Using VASP with LAK, we calculated the formation energy, mean nearest-neighbour distance and density of 9 crystals that contain platinum. Here are the numbers. The mean atomic mass in the table comes straight from the formula, not from the calculations.

| crystal | structure | formation energy (eV/atom) | mean nearest-neighbour distance (Å) | mean atomic mass (u) | density (g/cm³) |
|---|---|---|---|---|---|
| Na2PtO6 | R-3 | −0.807 | 1.7224 | 37 | 5.5 |
| CsPt2Te3 | R-3m | −0.780 | 2.8340 | 151 | 7.1 |
| PdPtSi2 | Pmc2_1 | −0.460 | 2.4406 | 89 | 9.7 |
| PtSb | rock salt | −0.297 | 2.7995 | 158 | 12.0 |
| AlPt | CsCl type | −0.946 | 2.6688 | 111 | 12.6 |
| AlPt2Ir2As | P4mm | −0.312 | 2.4046 | 146 | 15.0 |
| Pt3Sn | Cu3Au type | −0.352 | 2.8842 | 176 | 17.2 |
| PtW | Pmma | −0.198 | 2.7543 | 189 | 20.3 |
| PtIr | R-3m | 0.103 | 2.7717 | 194 | 21.1 |

- The highest formation energy in the table belongs to PtIr (0.103 eV/atom), and the lowest to AlPt (−0.946 eV/atom).
- As a rule of thumb for this table, the higher the formation energy, the higher the mean atomic mass, although the trend is not strict.
- For Na2PtO6 against AlPt it works the other way: the higher formation energy belongs to Na2PtO6 (−0.807 eV/atom against −0.946 eV/atom), but the mean atomic mass of Na2PtO6 is lower (37 u against 111 u).